### A comparison of density and volume per atom among elemental crystals

For 18 elemental crystals, the density and volume per atom were calculated with PBEsol using the unnamed code, and the results are collected in the following table.

```
crystal,density (g/cm³),volume per atom (Å³)
Ca (hcp),1.63,40.8
Sn (Cmce),6.32,31.2
Sc (P6_222),3.15,23.7
Li (I4/mmm),0.57,20.2
Au (Pm-3m),16.72,19.6
Se (bcc),6.82,19.2
Ge (Cmmm),6.55,18.4
Ge (hcp),6.56,18.4
Re (I4_1/amd),19.29,16.0
P (P6_3/mmc),3.53,14.6
Pd (R-3m),12.16,14.5
Zn (Fmmm),7.52,14.4
Ru (P6/mmm),12.30,13.6
V (I4/mmm),6.47,13.1
Co (bcc),9.21,10.6
F (fcc),3.44,9.2
B (hcp),2.02,8.9
C (bcc),3.11,6.4
```

The volume per atom ranges from 6.4 Å³ for C to 40.8 Å³ for Ca. Within this set, the density of a crystal gives little indication of its volume per atom. Expressed in g/cm³, the density is 1.6605 times the ratio of the mean atomic mass, in u, to the volume per atom, in Å³.